**Table of films that contain copper with maximum atomic spin moment and work function**

The maximum atomic spin moment and work function of 10 films that contain copper are given below. Each value is a calculated result. The calculations used PBEsol in SIESTA.

```
crystal         crystal structure                    film  max. spin moment of an atom (μB)  work function (eV)
Ni3Cu(111)                      –  8 Å, Cu at the surface                               0.5                 5.0
Ni6CuPt(111)                    –  8 Å, Pt at the surface                               0.6                 5.2
CoCu2(111)               fluorite                  15.6 Å                               1.5                 4.7
CoNiCu4(11-20)               R-3m                   5.7 Å                               1.8                 4.7
CoCu2Ru(11-20)               P3m1                   3.9 Å                               1.8                 4.3
CoCu3(11-20)                 R-3m                   7.5 Å                               1.8                 4.2
CoCuAg(11-20)                P3m1                   6.6 Å                               1.8                 4.2
Co6Cu(11-20)                 R-3m                   6.1 Å                               1.9                 4.3
Co2Ni2Cu(001)                Immm                   6.2 Å                               1.9                 4.1
FeNiCu(11-20)                P3m1                   6.2 Å                               3.1                 4.1
```

The maximum atomic spin moment ranges from 0.5 μB to 3.1 μB. The low end is Ni3Cu(111). The high end is FeNiCu(11-20). Crystals with a larger work function mostly have a smaller maximum atomic spin moment. This is a tendency, not a strict rule. Compare Co6Cu(11-20) with CoCu3(11-20). The work function is larger for Co6Cu(11-20), at 4.3 eV against 4.2 eV. The maximum atomic spin moment of Co6Cu(11-20), 1.9 μB, is nevertheless larger than that of CoCu3(11-20), 1.8 μB.